SIESTA was used with PBE to calculate density of states near the Fermi level and work function. The calculations cover 11 films that contain aluminium. The table below gives the results. Structure relaxation was done in a separate step with PBEsol.

```
crystal         crystal structure                    film  DOS within 0.2 eV of the Fermi level (states/eV per atom)  work function (eV)
Ba3Al2Si2(010)               Immm                  12.5 Å                                                        0.6                1.80
AlCu(100)                       –  9 Å, Al at the surface                                                        0.3                3.83
TiAlCoCu(110)                P4mm                   7.9 Å                                                        0.7                3.94
ZrAl3(100)                 I4/mmm                  10.0 Å                                                        0.4                3.96
HfAl3(111)             Cu3Au type                   7.0 Å                                                        0.5                4.24
Al4CuPt(11-20)               R-3m                   8.2 Å                                                        0.4                4.27
AlGaNiRu(110)                P4mm                   4.2 Å                                                        0.8                4.56
AlB2(11-20)                P6/mmm                  10.5 Å                                                        0.2                4.64
AlPt(110)               CsCl type                   6.5 Å                                                        0.4                4.64
Ta2AlGa(110)                 Pmmm                   4.6 Å                                                        0.7                4.69
AlIr(110)               CsCl type                  19.0 Å                                                        0.2                4.88
```

In this table, the work function and the density of states near the Fermi level show no clear relation. The work function is almost equal for AlB2(11-20) (4.64 eV) and Ta2AlGa(110) (4.69 eV). The density of states near the Fermi level, however, is 0.2 states/eV per atom for the first and 0.7 states/eV per atom for the second.